### Results for crystals that contain cadmium: band gap, formation energy and mean nearest-neighbour distance

For 13 crystals that contain cadmium, the band gap, formation energy and mean nearest-neighbour distance were calculated with PBEsol using the unnamed plane-wave code, and the results are gathered in the following table. The column of mean atomic masses stands apart from the rest, as these values follow from the formula rather than from the calculations.

| crystal | structure | band gap (eV) | formation energy (eV/atom) | mean nearest-neighbour distance (Å) | mean atomic mass (u) |
|---|---|---|---|---|---|
| Mg3ZnIn6Cd6 | P1 | 0.00 | -0.019 | 3.06 | 93.9 |
| Zn3CdAs8 | C222 | 0.28 | -0.052 | 2.48 | 75.7 |
| Al2CdAg5 | Pmm2 | 0.00 | -0.086 | 2.80 | 88.2 |
| Cd3Ni3Se4 | Pm | 0.00 | -0.210 | 2.45 | 82.9 |
| K2ZnCdBi2 | P-6m2 | 0.00 | -0.246 | 3.11 | 112.3 |
| LiCdPt6 | P4/mmm | 0.00 | -0.278 | 2.71 | 161.2 |
| CdHg4S5 | R3m | 0.00 | -0.288 | 2.54 | 107.5 |
| CdSnSbCl | Pmmn | 0.00 | -0.293 | 3.00 | 97.1 |
| K2ZnCdSb2 | P-6m2 | 0.00 | -0.344 | 3.03 | 83.3 |
| LaCdIr | P-62m | 0.00 | -0.475 | 2.89 | 147.8 |
| CdCu2SiO4 | Ama2 | 0.00 | -1.226 | 1.81 | 41.4 |
| Cd3Br3ClF2 | Fmm2 | 1.93 | -1.264 | 2.38 | 72.3 |
| Zn3CdO4 | Amm2 | 0.28 | -1.302 | 1.98 | 46.6 |

In most cases, a crystal whose mean atomic mass is higher than that of another also has the larger mean nearest-neighbour distance of the two, though some pairs depart from this pattern. An exception can be seen in LiCdPt6 compared with Mg3ZnIn6Cd6, since LiCdPt6 has a higher mean atomic mass (161.2 u as opposed to 93.9 u) but a smaller mean nearest-neighbour distance (2.71 Å as opposed to 3.06 Å). Although the mean atomic mass of Cd3Ni3Se4 (82.9 u) is almost identical to that of K2ZnCdSb2 (83.3 u), the two differ markedly in mean nearest-neighbour distance, with 2.45 Å against 3.03 Å. The largest mean nearest-neighbour distance in the table is found for K2ZnCdBi2, namely 3.11 Å, and the smallest for CdCu2SiO4, namely 1.81 Å.